## Crystals that contain nitrogen: density, mean nearest-neighbour distance and formation energy

For 8 crystals that contain nitrogen, the density, mean nearest-neighbour distance and formation energy were calculated with PET-MAD-S 1.6, using UPET 0.3.1, and are given in the following table. Mean atomic masses are included for reference. They are fixed by the formula and are not calculated quantities. Not all of these crystals are necessarily accessible in practice. Calculations of this kind do not settle the question, and some of the crystals exist only on paper.

\begin{tabular}{lrrrr}
\hline
crystal & density (g/cm³) & mean nearest-neighbour distance (Å) & mean atomic mass (u) & formation energy (eV/atom) \\
\hline
ZnCN2 (R-3m) & 4.1 & 1.4611 & 26.4 & -0.17 \\
ZrSi4GeN8 (R3m) & 4.9 & 1.8627 & 27.7 & -0.86 \\
YSc2Al2N5 (I4mm) & 4.5 & 2.0724 & 30.3 & -1.63 \\
YSc2AlN4 (C2/m) & 4.7 & 2.1856 & 32.7 & -1.82 \\
CaGaN (P4/nmm) & 4.3 & 2.0307 & 41.3 & -0.86 \\
ScInN2 (P2/m) & 6.5 & 2.2642 & 46.9 & -1.07 \\
Ga3InN4 (C2/m) & 7.5 & 2.0851 & 47.5 & -0.09 \\
TaMoN2 (P-6m2) & 12.2 & 2.1897 & 76.2 & -0.73 \\
\hline
\end{tabular}

Of all crystals listed, ScInN2 has the largest mean nearest-neighbour distance (2.2642 Å) and ZnCN2 the smallest (1.4611 Å). The mean atomic mass and the mean nearest-neighbour distance tend to rise together across the table. A counterexample is provided by CaGaN and YSc2Al2N5. The mean atomic mass is 41.3 u for CaGaN and 30.3 u for YSc2Al2N5, so that of CaGaN is higher. The mean nearest-neighbour distance is 2.0307 Å for CaGaN and 2.0724 Å for YSc2Al2N5, so that of CaGaN is smaller.